Crystals of space group I-42m and their band gaps

Calculations with PBEsol in SIESTA provided the band gaps for the 7 crystals of space group I-42m in the following table. The crystal structures were relaxed with r2SCAN before these calculations. Unlike the other columns, the mean atomic mass follows from the formula alone and was not calculated.

```
crystal      band gap (eV)  mean atomic mass (u)
LaLuIn2O6             2.21                 63.95
Al3Co4SiGe4           0.00                 52.94
Li2GePbS4             2.16                 52.74
MgCu2SnSe4            0.00                 73.25
Zr3HfO8               4.03                 48.35
NaLaSn2O6             1.79                 49.53
ZnCu2GeSe4            0.00                 72.62
```

Where the mean atomic mass is higher, the band gap is in most cases smaller. This does not hold for LaLuIn2O6 and NaLaSn2O6. The mean atomic mass of LaLuIn2O6 is higher (63.95 u against 49.53 u), while its band gap is larger (2.21 eV against 1.79 eV). Al3Co4SiGe4 and Li2GePbS4 have nearly the same mean atomic mass (52.94 u and 52.74 u) but clearly different values of band gap (0.00 eV and 2.16 eV).

Calculations of this kind do not show whether all of these crystals can be made. Some of them exist only on paper.